### Calculated change in volume per atom and gap between filled and empty levels of phosphorus-doped crystals that contain antimony

For 10 phosphorus-doped crystals that contain antimony, the change in volume per atom and gap between filled and empty levels below were computed with PBE using VASP 6.6.1.

```
crystal	crystal structure	defect	change in volume (%)	gap between filled and empty levels (eV)
AlSb	zinc blende	P-doped, cell of 32 atoms	-2.299	1.10
Al5SbAs4	R3m	P-doped, cell of 30 atoms	-0.808	0.64
Al4SbAs3	R3m	P-doped, cell of 32 atoms	-0.764	0.60
HgSb2O6	P-31m	P-doped, cell of 27 atoms	-4.250	0.59
Al2SbAs	P3m1	P-doped, cell of 36 atoms	-0.666	0.23
Ga4BiSb3	P-4m2	P-doped, cell of 32 atoms	-2.176	0.00
Sb2As2Te5Se	Cm	P-doped, cell of 30 atoms	-2.461	0.00
InSb	zinc blende	P-doped, cell of 32 atoms	-1.992	0.00
Ga3In3SbAs5	Cm	P-doped, cell of 36 atoms	-0.688	0.00
Al3Ga3SbAs5	P3m1	P-doped, cell of 36 atoms	-0.708	0.00
```

Sorting by gap between filled and empty levels gives no clear order in change in volume per atom. Averaged over the 3 crystals that contain gallium, the gap between filled and empty levels is 0.00 eV, against 0.45 eV for the remainder.